# Computed longitudinal speed of sound and shear modulus for crystals that contain scandium

Below are calculated longitudinal speed of sound and shear modulus for 18 crystals that contain scandium. The values come from PET-MAD-S 1.6+D3(BJ) calculations run in UPET.

\begin{tabular}{lrrr}
\hline
crystal & structure & longitudinal speed of sound (km/s) & shear modulus (GPa) \\
\hline
Y6ScAlN8 & C2/m & 7.451 & 109 \\
YSc2N3 & P-3m1 & 8.671 & 150 \\
YSc2F9 & P-3m1 & 7.103 & 37 \\
ScAl3B2N6 & P1 & 10.839 & 133 \\
Sc5AlIn2N8 & P2 & 8.481 & 143 \\
YSc4AlN6 & Pm & 8.913 & 142 \\
BaScGeH & P-6m2 & 4.445 & 32 \\
Sc5In3N8 & Cmm2 & 7.853 & 130 \\
Sc5In2N7 & C2/m & 8.185 & 137 \\
Y2ScInN4 & R3m & 7.120 & 108 \\
YSc2Al3N6 & P2/m & 9.215 & 145 \\
Sc5InN6 & C2/m & 8.809 & 151 \\
Sc2Al2GaN5 & C2/m & 9.722 & 172 \\
LuSc3N4 & P-43m & 6.149 & 44 \\
ScAl2InN4 & R-3m & 8.872 & 158 \\
YScInN3 & Pmmm & 7.320 & 115 \\
Sc5Al3N8 & Cmm2 & 10.299 & 177 \\
ScAl2F9 & P4/mmm & 8.405 & 61 \\
\hline
\end{tabular}

The shear modulus follows the longitudinal speed of sound in most cases: a higher longitudinal speed of sound, a higher shear modulus. ScAl3B2N6 and Sc5InN6 do not follow this: ScAl3B2N6 has the higher longitudinal speed of sound (10.839 km/s against 8.809 km/s), but its shear modulus is lower (133 GPa against 151 GPa). The highest longitudinal speed of sound belongs to ScAl3B2N6 and the lowest longitudinal speed of sound to BaScGeH. Averaged over the 15 crystals that contain nitrogen, the longitudinal speed of sound is 8.527 km/s, against 6.651 km/s for the rest.